Crystals of space group P4/mmm that contain iron and their elastic constant C13 and elastic constant C11

Below you will find 12 crystals of space group P4/mmm that contain iron. Their elastic constant C13 and elastic constant C11 were computed with SevenNet-0 in SevenNet 0.13.0.

| crystal | C13 (GPa) | C11 (GPa) |
|---|---|---|
| FeNiPt2 | 152.22 | 259 |
| BaFeCO2 | 51.01 | 144 |
| CrGa2Fe | 106.38 | 199 |
| Nb2CrFe | 161.38 | 346 |
| Fe2CoPd | 126.62 | 232 |
| Fe2CoRhN | 130.91 | 240 |
| Mn2FeCo | 94.10 | 103 |
| Mn2FePt9 | 204.32 | 268 |
| Fe3Co2Pt | 119.22 | 184 |
| Sr2TaFeO6 | 80.90 | 314 |
| Mn2FeSnC | 137.61 | 288 |
| FePbCO2 | 67.03 | 131 |

The elastic constant C13 ranges from 51.01 GPa for BaFeCO2 up to 204.32 GPa for Mn2FePt9. Crystals with a higher elastic constant C13 tend to have a higher elastic constant C11 as well, though not in every case. Not every pair follows this. For Fe2CoPd the elastic constant C13 is 126.62 GPa and the elastic constant C11 is 232 GPa. For Sr2TaFeO6 they are 80.90 GPa and 314 GPa. So the higher elastic constant C13 here comes with the lower elastic constant C11. Likewise, Mn2FeCo and BaFeCO2 do not follow the pattern. Although the elastic constant C13 of Mn2FeCo (94.10 GPa) is higher than that of BaFeCO2 (51.01 GPa), the elastic constant C11 of Mn2FeCo (103 GPa) is lower than that of BaFeCO2 (144 GPa). Averaged over the 3 crystals that contain oxygen, the elastic constant C13 is 66.31 GPa, compared with 136.97 GPa for the rest.